Calculated mean nearest-neighbour distance, formation energy and density of crystals that contain tin

For 7 crystals that contain tin we list here the mean nearest-neighbour distance, formation energy and density, which were obtained from calculations with r2SCAN+D3(BJ), carried out in VASP. Unlike the other columns, the mean atomic mass requires no calculation of this kind, since it is fixed by the formula alone.

| crystal | structure | mean nearest-neighbour distance (Å) | formation energy (eV/atom) | mean atomic mass (u) | density (g/cm³) |
|---|---|---|---|---|---|
| WSnTeS3 | P3m1 | 2.568 | -0.297 | 87.7 | 6.561 |
| HgSnTeSe | P-6m2 | 2.776 | -0.038 | 131.5 | 6.043 |
| Zr2Sn2Se3S5 | Pm | 2.584 | -1.079 | 68.1 | 4.645 |
| ZrSnS4 | P2/m | 2.553 | -1.158 | 56.4 | 4.069 |
| TaSnS4 | P3m1 | 2.512 | -0.868 | 71.3 | 5.556 |
| Sn4Te5S3 | Pm | 2.747 | -0.254 | 100.8 | 5.781 |
| GeSnTeSe | P-6m2 | 2.730 | -0.144 | 99.5 | 4.792 |

The formation energy broadly follows the mean atomic mass, so that crystals whose mean atomic mass is higher tend to have a formation energy that is higher too. Compare Sn4Te5S3 and GeSnTeSe. Although the mean atomic mass of Sn4Te5S3 is higher (100.8 u against 99.5 u), its formation energy (-0.254 eV/atom) is lower than the -0.144 eV/atom of GeSnTeSe. Grouping the crystals shows a mean formation energy of -0.183 eV/atom for the 4 that contain tellurium, set against -1.035 eV/atom for all the others. Of the crystals listed, HgSnTeSe has the highest formation energy, -0.038 eV/atom, and ZrSnS4 the lowest, at -1.158 eV/atom.